This table lists the transverse speed of sound, elastic constant C11 and Fermi velocity of 13 crystals that contain platinum. All values were calculated with r2SCAN in the unnamed plane-wave code.

| crystal | structure | transverse speed of sound (km/s) | C11 (GPa) | mean Fermi velocity (×10⁵ m/s) |
|---|---|---|---|---|
| PtRhIr2 | P4mm | 2.93 | 592.1 | 5.1 |
| PtRhMo2 | P4mm | 2.65 | 508.7 | 5.1 |
| CoPtSi | half-Heusler | 2.70 | 385.7 | 6.7 |
| NbPt3 | Cu3Au type | 2.08 | 362.1 | 2.6 |
| Cu2PtRh | P4mm | 2.39 | 335.2 | 3.0 |
| GaPt3 | Cu3Au type | 2.20 | 333.1 | 3.6 |
| Ni3Pt | Cu3Au type | 2.69 | 321.7 | 3.0 |
| PdPt3 | Cu3Au type | 1.78 | 307.2 | 3.1 |
| AgPt | P4/mmm | 1.69 | 302.6 | 6.5 |
| TaAlPt2 | P4/mmm | 1.95 | 264.0 | 4.9 |
| AlAgPtRu | F-43m | 2.20 | 241.7 | 3.8 |
| PdPtSn2 | P-3m1 | 1.89 | 161.5 | 9.2 |
| Ga2Pt | antifluorite | 1.48 | 154.0 | 11.3 |

The transverse speed of sound spans a range from 1.48 km/s for Ga2Pt to 2.93 km/s for PtRhIr2. In most cases a higher transverse speed of sound goes with a higher elastic constant C11.

Ni3Pt and NbPt3 break the pattern. Ni3Pt has the higher transverse speed of sound, at 2.69 km/s against 2.08 km/s. Its elastic constant C11, 321.7 GPa, is lower than the 362.1 GPa of NbPt3. Compare PtRhMo2 with Ni3Pt. The transverse speed of sound is almost equal (2.65 km/s and 2.69 km/s). The elastic constant C11 is not: 508.7 GPa for PtRhMo2, 321.7 GPa for Ni3Pt.